Crystals of space group R3m: bulk modulus and elastic constant C33

The table below lists the bulk modulus and elastic constant C33 of 13 crystals of space group R3m, all calculated with PET-OMAD-S in UPET.

| crystal | bulk modulus (GPa) | C33 (GPa) |
|---|---|---|
| ZrTi4Nb3N8 | 267.40 | 408.1 |
| Y2Sc2InN5 | 178.04 | 343.1 |
| HfTiN2 | 194.77 | 319.7 |
| MgSnN2 | 119.83 | 222.4 |
| Si9C | 97.18 | 215.8 |
| InAg3Au | 107.56 | 159.7 |
| Al5SbAs4 | 62.00 | 124.6 |
| BSbAsP | 65.88 | 89.5 |
| MgHgS2 | 56.93 | 83.1 |
| HgCdSe2 | 50.80 | 79.4 |
| HgSnTeSe | 55.23 | 65.5 |
| Mg2AsI | 23.56 | 27.4 |
| RbBrO3 | 19.19 | 23.1 |

Looking at the bulk modulus, the two ends of the range are ZrTi4Nb3N8 at 267.40 GPa and RbBrO3 at 19.19 GPa. There is a general tendency for the elastic constant C33 to be higher where the bulk modulus is higher. HfTiN2 goes against this. Its bulk modulus is higher than that of Y2Sc2InN5 (194.77 GPa against 178.04 GPa), yet its elastic constant C33 is lower (319.7 GPa against 343.1 GPa). If the table is split into the 4 crystals that contain nitrogen and the remainder, the mean bulk modulus is 190.01 GPa for the first group and 59.81 GPa for the second.